# Overview of the calculated band gap and mean nearest-neighbour distance of crystals that contain aluminium

The table collects the calculated band gap and mean nearest-neighbour distance of 13 crystals that contain aluminium, obtained with PBE as implemented in VASP.

```
crystal              band gap (eV)  mean nearest-neighbour distance (Å)
Al3Ga2InN6 (Pm)               1.80                                 1.93
TiAlRuBiO6 (R3)               1.14                                 1.97
LiYAlSi2 (Imm2)               0.00                                 2.65
ScAl4BN6 (P3m1)               2.65                                 1.84
Y6AlGaN8 (C2/m)               0.57                                 2.34
LuAl2BiO6 (R32)               2.61                                 1.99
Al2Ga2As3N (Pm)               0.00                                 2.22
AlIn3N4 (Pmmm)                0.29                                 2.22
Al2Ga4PN5 (P3m1)              0.00                                 1.98
YScAl2Ga4N8 (I-4m2)           1.71                                 1.97
Ti3Al2Mo3C4 (P-3m1)           0.00                                 2.22
Al3Pt (Cu3Au type)            0.00                                 2.78
YAl2Ge2 (P-3m1)               0.00                                 2.64
```

A similar mean nearest-neighbour distance does not imply a similar band gap, as shown by TiAlRuBiO6 (1.97 Å, 1.14 eV) and LuAl2BiO6 (1.99 Å, 2.61 eV). Crystals with a larger mean nearest-neighbour distance tend to have a smaller band gap. One deviation is seen for Y6AlGaN8 compared with Al2Ga4PN5: the mean nearest-neighbour distance is larger for Y6AlGaN8 (2.34 Å) than for Al2Ga4PN5 (1.98 Å), whereas the band gap of Y6AlGaN8 (0.57 eV) is larger than that of Al2Ga4PN5 (0.00 eV). A further exception is given by LuAl2BiO6 and TiAlRuBiO6: LuAl2BiO6 has the larger mean nearest-neighbour distance (1.99 Å against 1.97 Å), yet its band gap of 2.61 eV is larger than that of TiAlRuBiO6 (1.14 eV).